Computed values of density of states near the Fermi level and volume per atom in crystals of four elements

Each row of the table is one of 8 crystals of four elements. The columns hold density of states near the Fermi level and volume per atom. These were obtained from calculations with r2SCAN in VASP 6.6.1.

```
crystal     structure  DOS within 0.2 eV of the Fermi level (states/eV per atom)  volume per atom (Å³)
W2MoSi4Ge2       Fmm2                                                       0.09                 13.96
WMoAs2P2           Cm                                                       0.17                 15.93
TaMoSi3Ge        Amm2                                                       0.25                 14.37
TaNbCN           R-3m                                                       0.26                 11.05
HfTi2CN2         Immm                                                       0.32                 10.51
TiTa2Mo2C5     I4/mmm                                                       0.40                 10.66
RbWAs2F        P4/mmm                                                       0.55                 21.60
BaCuRuAs2       I-4m2                                                       0.66                 21.36
```

The volume per atom is largest for RbWAs2F (21.60 Å³) and smallest for HfTi2CN2 (10.51 Å³). The density of states near the Fermi level does not follow the volume per atom in any clear way here. Averaged over the 3 crystals that contain arsenic, the volume per atom is 19.63 Å³. Averaged over the others, it is 12.11 Å³.